This table gives the band gap, mean nearest-neighbour distance, surface energy and ionisation energy for 11 films with (110) faces. The values come from calculations with PBEsol, done in GPAW.

```
crystal,crystal structure,film,band gap (eV),mean nearest-neighbour distance (Å),surface energy (J/m²),ionisation energy (eV)
AlSb(110),zinc blende,13.1 Å,0.6,2.654,0.638,4.873
InCuTe2(110),I-42d,4.4 Å,1.0,2.568,0.333,4.843
BaTe(110),rock salt,14.8 Å,1.3,3.394,0.557,3.978
Mg2Si(110),antifluorite,4.5 Å,0.5,2.678,0.815,3.812
CuCl(110),zinc blende,3.8 Å,1.4,2.210,0.121,4.735
InSb(110),zinc blende,9.2 Å,0.7,2.804,0.442,4.597
GeSnO4(110),I4_1md,9.2 Å,1.7,1.901,1.084,8.059
Cs2NaInCl6(110),Fm-3m,14.8 Å,2.9,2.737,0.197,6.848
NaI(110),rock salt,9.1 Å,3.3,3.087,0.219,5.712
Cs2NaScI6(110),Fm-3m,12.6 Å,2.0,3.087,0.125,5.704
BAs(110),zinc blende,16.9 Å,0.2,2.049,1.702,5.083
```

As a tendency, the band gap is smaller in crystals whose surface energy is higher. This does not hold for every pair. GeSnO4(110) does not fit the pattern when set beside InSb(110). Its surface energy is higher (1.084 J/m² against 0.442 J/m²). Its band gap is larger (1.7 eV against 0.7 eV).